Values of shear modulus, lattice parameter a, longitudinal speed of sound and Debye temperature in crystals of space group Pmmm that contain nickel

Here we report calculated shear modulus, lattice parameter a, longitudinal speed of sound and Debye temperature for 11 crystals of space group Pmmm that contain nickel. All values come from EAM calculations run in LAMMPS 22 Jul 2025.

\begin{tabular}{lrrrr}
\hline
crystal & shear modulus (GPa) & a (Å) & longitudinal speed of sound (km/s) & elastic Debye temperature (K) \\
\hline
Fe2CoNi2Pt3 & 46 & 3.7115 & 4.146 & 257.7 \\
CoNiPt2 & 61 & 2.6638 & 4.294 & 275.9 \\
Fe3Ni4Pt & 57 & 2.5205 & 4.686 & 340.3 \\
Fe3Ni8Au & 57 & 3.5937 & 4.759 & 354.3 \\
Fe2Ni5Pd & 58 & 3.6227 & 5.010 & 371.9 \\
CoNi2Cu3 & 66 & 2.5227 & 5.020 & 403.0 \\
FeCoNi2 & 64 & 2.4946 & 5.356 & 408.1 \\
Fe3CoNi8 & 68 & 3.5413 & 5.369 & 417.5 \\
FeNi5 & 107 & 2.4902 & 6.308 & 517.4 \\
Al8CoNi7 & 72 & 2.8210 & 6.449 & 504.0 \\
FeNi2 & 133 & 2.4812 & 6.983 & 577.3 \\
\hline
\end{tabular}

- Of all the entries, Fe2CoNi2Pt3 reaches the largest lattice parameter a (3.7115 Å), while FeNi2 has the smallest lattice parameter a (2.4812 Å).
- Broadly, where the shear modulus is higher, the lattice parameter a is smaller.
- Fe3CoNi8 and Fe3Ni4Pt run against this pattern. Fe3CoNi8 has the higher shear modulus (68 GPa vs. 57 GPa), and still its lattice parameter a, 3.5413 Å, is larger than the 2.5205 Å found for Fe3Ni4Pt.
- Although their shear modulus is nearly identical, 57 GPa for Fe3Ni4Pt and 58 GPa for Fe2Ni5Pd, the two differ clearly in lattice parameter a, with 2.5205 Å and 3.6227 Å.